## Debye temperature and lattice parameter a for a set of crystals of space group Fmmm that contain palladium

Each row of the table below is one of 7 crystals of space group Fmmm that contain palladium. The columns give the Debye temperature and lattice parameter a, which we calculated with MACE-MPA-0 in MACE 0.3.16.

```
crystal,elastic Debye temperature (K),a (Å)
PdPt3S4,218.3,7.047
Pd3PtS4,235.4,7.032
MnFe4Co6Ni4Pd,444.9,7.156
Cr2Pd3Pt3,343.9,7.854
Cs2Pd2PtSe4,117.3,6.431
Ga2Pd3Pt3,267.6,7.903
Pd2SeO,205.8,6.356
```

Next we compared the Debye temperature with the lattice parameter a. Crystals with a higher Debye temperature mostly had a larger lattice parameter a as well, though not in every case. The trend did not hold for every pair. MnFe4Co6Ni4Pd had the higher Debye temperature (444.9 K against 267.6 K), yet its lattice parameter a (7.156 Å) was smaller than that of Ga2Pd3Pt3 (7.903 Å). Looking down the lattice parameter a column, we found the largest value for Ga2Pd3Pt3 (7.903 Å) and the smallest for Pd2SeO (6.356 Å).